A table of bulk modulus and density for crystals that contain nickel

In this section we turn to 16 crystals that contain nickel, whose bulk modulus and density were calculated with MACE-MPA-0 using MACE and are set out in the table below.

```
crystal            bulk modulus (GPa)  density (g/cm³)
Al5Ni (R-3c)                       96            3.635
La2NiS4 (I4/mmm)                   77            4.859
Al3CoNi (Imm2)                    124            5.002
Al2NiAg (R3m)                     103            6.083
CoNiRuGe6 (C2/c)                  124            7.508
Ni7Si2Ge2 (P3m1)                  163            7.616
FeNiB (Cm)                        227            7.764
ZrHf2NiSi4 (Pm)                   137            7.915
NiAuSn8 (C222)                     54            8.099
AlNiCuRh (F-43m)                  165            8.224
Fe2CoNi (Pmm2)                    162            8.248
Mn2FeNi9 (Cmmm)                   199            8.470
Co3Ni (I4/mmm)                    216            8.926
NbNi3 (P6_3/mmc)                  226            8.976
CoNiCuSn (P2_1/m)                 146            9.345
FeNiW4B4 (C2/m)                   369           14.217
```

The bulk moduli range from 54 GPa for NiAuSn8 up to 369 GPa for FeNiW4B4. A tendency can be seen between the two properties, in that a higher density usually comes with a higher bulk modulus. The tendency does not hold everywhere. Compared with FeNiB, CoNiCuSn has the higher density (9.345 g/cm³ against 7.764 g/cm³) but a bulk modulus that is lower, 146 GPa against 227 GPa. The 4 crystals that contain iron have a mean bulk modulus of 239 GPa, whereas the others average 136 GPa. These results do not establish that each crystal can be made, since calculations of this kind cannot show that. Some of the crystals exist only on paper.